The maximum gap near the Fermi level and maximum atomic spin moment below are computed values. We got them with vdW-DF in SIESTA, for 6 point defects in crystals that contain oxygen. We didn't relax the structures in this step. They'd been relaxed with PBEsol before.

```
crystal     crystal structure                                      defect  max. gap near the Fermi level (eV)  max. spin moment of an atom (μB)
BaSrZrTiO6              F-43m            O interstitial, cell of 31 atoms                               0.449                              1.11
Ba2LaNbO6                C2/m                  Sr-doped, cell of 40 atoms                               3.173                              0.08
Ba2ScNbO6               Fm-3m                  Sr-doped, cell of 40 atoms                               2.659                              0.16
Li4CrMoO8                Amm2                  Mg-doped, cell of 28 atoms                               2.599                              0.74
ZrHf3O8                  Pmm2                                     6.25% N                               2.927                              0.62
Li2NbBiO6                  R3  Li vacancy (site 2 of 2), cell of 39 atoms                               1.466                              0.19
```

The maximum gap near the Fermi level and the maximum atomic spin moment mostly pull in opposite directions. The crystals with the larger maximum gap near the Fermi level tend to have the smaller maximum atomic spin moment. But look at Mg-doped Li4CrMoO8 and the Li vacancy in Li2NbBiO6. Mg-doped Li4CrMoO8 has the larger maximum gap near the Fermi level, 2.599 eV against 1.466 eV. Yet its maximum atomic spin moment is larger: 0.74 μB against 0.19 μB. The maximum gap near the Fermi level runs from 0.449 eV for the O interstitial in BaSrZrTiO6 up to 3.173 eV for Sr-doped Ba2LaNbO6.